The table lists the substitution energy and change in volume per atom of 13 yttrium-doped crystals, calculated with MACE-MPA-0+D3(BJ) in MACE.

| crystal | crystal structure | defect | substitution energy (eV) | change in volume (%) |
|---|---|---|---|---|
| HfSnO4 | Cmmm | Y-doped, −0.8% biaxial strain in the (010) plane, cell of 24 atoms | 2.694 | 2.213 |
| CsCaH3 | R-3m | Y-doped, −1% biaxial strain in the (111) plane, cell of 35 atoms | 0.126 | -0.496 |
| ZnO | zinc blende | Y-doped, cell of 32 atoms | -3.545 | 2.907 |
| WS2 | P6_3/mmc | Y-doped, cell of 24 atoms | 0.486 | 4.710 |
| InSe | R3m | Y-doped, cell of 28 atoms | -1.764 | 0.169 |
| Sr3Ti2O7 | I4/mmm | Y-doped, cell of 24 atoms | -0.511 | -0.708 |
| Ce2ZrS6 | P-3m1 | Y-doped, cell of 36 atoms | 0.490 | -0.444 |
| ZrHfO4 | Pmmn | Y-doped, cell of 48 atoms | 1.210 | 0.985 |
| GdB3O6 | C2/c | Y-doped, cell of 40 atoms | -0.103 | -0.428 |
| ThSiO4 | I4_1/amd | Y-doped, cell of 48 atoms | 2.550 | -0.769 |
| Mg2C3 | Pnnm | Y-doped, cell of 40 atoms | -1.299 | 0.879 |
| MoSe2 | P6_3/mmc | Y-doped, cell of 24 atoms | -0.174 | 3.087 |
| MgZn2O3 | P3m1 | Y-doped, cell of 36 atoms | -0.337 | 3.212 |

The smallest change in volume per atom belongs to Y-doped ThSiO4 (-0.769 %), the largest change in volume per atom to Y-doped WS2 (4.710 %). We find no clear pattern between the change in volume per atom and the substitution energy in these crystals.